The table lists the minimum direct gap and mean nearest-neighbour distance of 12 crystals of space group I-4m2, calculated with r2SCAN in VASP.

```
crystal     minimum direct gap (eV)  mean nearest-neighbour distance (Å)
SiGeO4                          5.1                                 1.79
Mg3Be2Se4S                      3.4                                 2.39
ZrBN2Cl                         3.2                                 1.79
Zn3SeS2                         2.3                                 2.36
LiLaNb2O7                       2.3                                 2.01
Al2InP3                         2.1                                 2.40
Zn5TeS4                         1.7                                 2.38
Al2GaIn2N5                      1.4                                 1.99
Al2CuPSe2                       1.3                                 2.39
AlIn2As2P                       1.1                                 2.52
Al3Ga2Sb5                       1.0                                 2.67
SiGe9                           0.7                                 2.44
```

Mean nearest-neighbour distance and minimum direct gap mostly run opposite: a larger mean nearest-neighbour distance usually comes with a smaller minimum direct gap. Not all crystals follow this. Mg3Be2Se4S has a larger mean nearest-neighbour distance than Al2GaIn2N5 (2.39 Å against 1.99 Å) but a larger minimum direct gap (3.4 eV against 1.4 eV). SiGeO4 tops the table in minimum direct gap with 5.1 eV, while SiGe9 is at the bottom with 0.7 eV.